# Gap between filled and empty levels, substitution energy and change in volume per atom for tin-doped crystals that contain oxygen

I computed gap between filled and empty levels, substitution energy and change in volume per atom for 9 tin-doped crystals that contain oxygen with r2SCAN, using the unnamed plane-wave code. The results are in the table.

| crystal | crystal structure | defect | gap between filled and empty levels (eV) | substitution energy (eV) | change in volume (%) |
|---|---|---|---|---|---|
| PbTiO3 | P4mm | Sn-doped, cell of 40 atoms | 1.7 | 0.348 | 0.5 |
| Y2O3 | C2/m | Sn-doped, cell of 30 atoms | 0.6 | 6.878 | 0.5 |
| Sr3SiO | Pnma | Sn-doped, cell of 40 atoms | 0.5 | -0.884 | 0.8 |
| Sc2O3 | C2/m | Sn-doped, cell of 30 atoms | 0.0 | 7.240 | 1.0 |
| MgGa2O4 | Imma | Sn-doped, cell of 56 atoms | 0.0 | 2.818 | 2.0 |
| ScGaSiGeO7 | P1 | Sn-doped, cell of 44 atoms | 4.1 | 0.525 | 2.3 |
| Nb2O5 | Pbam | Sn-doped, cell of 28 atoms | 0.9 | 6.476 | 2.9 |
| YGaO3 | Pnma | Sn-doped, cell of 40 atoms | 0.0 | 3.645 | 3.5 |
| SiO2 | P3_221 | Sn-doped, cell of 27 atoms | 4.9 | 5.005 | 4.4 |

I find no clear relation between the gap between filled and empty levels and the substitution energy in this table.

Defect energies are for neutral defects, with atoms exchanged with the pure elements.